We calculated the mean nearest-neighbour distance, shear modulus and formation energy for 14 crystals that contain cobalt with PET-OMat-S in UPET 0.3.1, and the results are listed below. You do not need a calculation for the mean atomic mass: it comes straight from the formula.

```
crystal                mean nearest-neighbour distance (Å)  shear modulus (GPa)  formation energy (eV/atom)  mean atomic mass (u)
Al8CoCu2Rh (P422)                                   2.4978                   14                       -0.35                  42.1
La4MnFeCo2Si4 (I-42m)                               2.5705                   37                       -0.62                  74.7
Co2Cu2SbAs (P4mm)                                   2.4717                   38                       -0.04                  73.6
Fe4Co3Ni (I4/mmm)                                   2.4544                   44                       -0.02                  57.4
CoBi (NiAs type)                                    2.6862                   45                        0.24                 134.0
CoAu (P4/mmm)                                       2.7179                   48                        0.25                 128.0
ScMnCo (Imma)                                       2.5175                   49                       -0.27                  52.9
Al3Co (P6_3/mmc)                                    2.4415                   54                       -0.40                  35.0
HfCo2NiSi4 (Pm)                                     2.3531                   55                       -0.41                  58.4
CoRu2Si6 (Immm)                                     2.3300                   60                       -0.38                  47.7
YHfCo11 (Imm2)                                      2.4123                   63                       -0.12                  70.4
Hf2CoPt3Si4 (Cm)                                    2.4354                   64                       -0.76                 111.3
TiCoNiSi6 (P3m1)                                    2.3437                   64                       -0.37                  37.1
ZrTi2CoSi4 (Pm)                                     2.4313                   67                       -0.57                  44.8
```

As a general tendency, the mean nearest-neighbour distance is smaller where the shear modulus is higher. CoAu and Al8CoCu2Rh go against this. With 48 GPa, CoAu has the higher shear modulus (for Al8CoCu2Rh it is 14 GPa), but the mean nearest-neighbour distance of CoAu, 2.7179 Å, is larger than that of Al8CoCu2Rh, 2.4978 Å. The 6 crystals that contain silicon have a mean shear modulus of 58 GPa. For the others, the mean is 44 GPa. The highest shear modulus belongs to ZrTi2CoSi4 (67 GPa), and the lowest to Al8CoCu2Rh (14 GPa).